Calculations with LDA in VASP gave the minimum direct gap and mean nearest-neighbour distance listed here for 11 films that contain zirconium.

| crystal | crystal structure | film | minimum direct gap (eV) | mean nearest-neighbour distance (Å) |
|---|---|---|---|---|
| ZrHfNi2Sn2(11-20) | R3m | 4.2 Å | 0.372 | 2.44 |
| Zr2Hf3O10(100) | – | 9 Å, Zr at the surface | 2.986 | 2.04 |
| ZrO2(010) | P2_1/c | 10.4 Å | 2.051 | 2.03 |
| ZrSnS4(110) | Imma | 5.1 Å | 0.940 | 2.42 |
| Zr2TeSO2(100) | P2_1 | 5.8 Å | 0.928 | 2.19 |
| CaZrO3(11-20) | P3m1 | 7.1 Å | 3.656 | 2.04 |
| ZrHfO4(010) | Pmmn | 3.5 Å | 3.636 | 1.97 |
| Li2ZrMoO6(11-20) | R-3 | 7.6 Å | 1.995 | 1.86 |
| Zr2HfS6(11-20) | P-3m1 | 9.3 Å | 0.562 | 2.47 |
| ZrSiO4(110) | I4_1/amd | 9.3 Å | 4.421 | 1.71 |
| ZrTiO4(100) | I-4m2 | 5.8 Å | 2.767 | 1.88 |

At 2.47 Å, the mean nearest-neighbour distance of Zr2HfS6(11-20) is the largest in the table. The smallest is that of ZrSiO4(110), at 1.71 Å. Across the table, the mean nearest-neighbour distance tends to be smaller in crystals whose minimum direct gap is larger. CaZrO3(11-20) departs from this pattern relative to Li2ZrMoO6(11-20). Its minimum direct gap is larger, 3.656 eV against 1.995 eV, while its mean nearest-neighbour distance is larger, 2.04 Å against 1.86 Å.